### A table of lattice parameter a and formation energy for crystals with the Heusler structure

All of the numbers in the following table come from calculations with PBE, run in VASP 6.6.1. They give the lattice parameter a and formation energy of 11 crystals with the Heusler structure.

| crystal | a (Å) | formation energy (eV/atom) |
|---|---|---|
| Sr2NdIn | 8.47 | -0.0365 |
| Y2ZnCu | 7.06 | -0.2940 |
| AgAuHg2 | 6.88 | 0.0912 |
| Mg2ZnPd | 6.46 | -0.4202 |
| MnAlAu2 | 6.39 | -0.2635 |
| TiZn2Pt | 6.18 | -0.4574 |
| LiCuPd2 | 6.01 | -0.2933 |
| TiAlNi2 | 5.90 | -0.6288 |
| ZnNi2Cu | 5.72 | -0.1178 |
| MnFe2Ge | 5.69 | -0.1194 |
| Zr2TiGe | 4.77 | -0.2013 |

It is worth checking whether the formation energy and the lattice parameter a are related, but in this table there is no clear connection between them. If we sort the table by lattice parameter a, Sr2NdIn comes out on top with 8.47 Å, and Zr2TiGe sits at the bottom with 4.77 Å.